We report calculated distance to the site's neighbours and change in volume per atom for 17 lead-doped crystals. Calculations used PBEsol in the unnamed plane-wave code.

\begin{tabular}{lrrrr}
\hline
crystal & crystal structure & defect & mean distance to neighbours (Å) & change in volume (\%) \\
\hline
In2O3 & R3m & Pb-doped, cell of 35 atoms & 2.1401 & 1.4 \\
In7As6P & R3 & Pb-doped, cell of 28 atoms & 2.7573 & 1.6 \\
Ta3NbC4 & Cmmm & Pb-doped, cell of 32 atoms & 2.3229 & 2.5 \\
GaAgTe2 & I-42d & Pb-doped, cell of 32 atoms & 2.9607 & 2.6 \\
Sc2AlInO6 & R3 & Pb-doped, cell of 40 atoms & 2.2903 & 4.2 \\
AlGaInSb2P & C222\_1 & Pb-doped, cell of 24 atoms & 2.9241 & 2.9 \\
GaInN2 & P-4m2 & Pb-doped, −0.5\% biaxial strain in the (001) plane, cell of 32 atoms & 2.2069 & 1.0 \\
AlGaIn2As2P2 & Fmm2 & Pb-doped, cell of 32 atoms & 2.7188 & 2.8 \\
Cu2ZnSnS4 & I-42m & Pb-doped, cell of 32 atoms & 2.7418 & 3.8 \\
Ba2NbFeO6 & P4/mmm & Pb-doped, cell of 30 atoms & 2.8700 & -0.6 \\
Pt2Bi3Sb & R-3 & Pb-doped, cell of 24 atoms & 2.8649 & 0.7 \\
Ti5Sn3 & P6\_3/mcm & Pb-doped, cell of 32 atoms & 2.9296 & 0.4 \\
Ta2GaC & P6\_3/mmc & Pb-doped, cell of 32 atoms & 2.9974 & 1.8 \\
ThNi2Ge2 & I4/mmm & Pb-doped, +0.75\% biaxial strain in the (001) plane, cell of 25 atoms & 2.6553 & 1.7 \\
Bi & R-3m & Pb-doped, cell of 32 atoms & 3.2534 & -0.7 \\
AlGa2In2As5 & R3m & Pb-doped, cell of 30 atoms & 2.7230 & 1.5 \\
CdGeP2 & I-42d & Pb-doped, cell of 40 atoms & 2.7769 & 1.8 \\
\hline
\end{tabular}

The change in volume per atom ranges from −0.7 % for Pb-doped Bi to 4.2 % for Pb-doped Sc2AlInO6. The data give no consistent trend linking change in volume per atom to distance to the site's neighbours. Crystals that contain aluminium (4 in total) show a mean change in volume per atom of 2.9 %, compared with 1.4 % for the others. For Pb-doped GaAgTe2 and Pb-doped Ti5Sn3, distance to the site's neighbours agrees closely (2.9607 Å against 2.9296 Å), but change in volume per atom does not (2.6 % against 0.4 %).